**Calculated surface energy and work function for films with (110) faces**

Below are surface energy and work function for 16 films with (110) faces. Every value comes from r2SCAN calculations done in VASP 6.6.1.

| crystal | crystal structure | film | surface energy (J/m²) | work function (eV) |
|---|---|---|---|---|
| Pt5Rh(110) | P4/mmm | 5.8 Å | 2.130 | 5.638 |
| Ni3Sn4(110) | C2/m | 3.8 Å | 1.148 | 4.494 |
| MgSc(110) | CsCl type | 10.1 Å | 1.173 | 3.816 |
| Ru(110) | fcc | 8.0 Å | 2.919 | 4.263 |
| PtRu(110) | P4/mmm | 5.7 Å | 2.585 | 5.164 |
| NiCu2(110) | fluorite | 9.4 Å | 1.456 | 4.822 |
| CaHg(110) | CsCl type | 15.8 Å | 0.640 | 3.197 |
| Nb2Mo3(110) | C2/m | 12.7 Å | 3.047 | 3.997 |
| AlGaNi2(110) | Heusler | 8.1 Å | 1.518 | 4.824 |
| BSi2As(110) | I-42d | 9.0 Å | 1.694 | 4.647 |
| AlPt(110) | CsCl type | 10.8 Å | 1.067 | 4.851 |
| Al4GaCo5(110) | P4/mmm | 8.0 Å | 2.298 | 4.932 |
| NbRuSb(110) | half-Heusler | 6.6 Å | 1.993 | 4.165 |
| PtSi(110) | Pnma | 6.1 Å | 1.546 | 4.950 |
| TaNbN2(110) | Cmc2_1 | 4.1 Å | 2.918 | 2.951 |
| AuO(110) | P2_1/c | 10.9 Å | 1.151 | 6.461 |

Knowing the surface energy of a crystal here says little about its work function.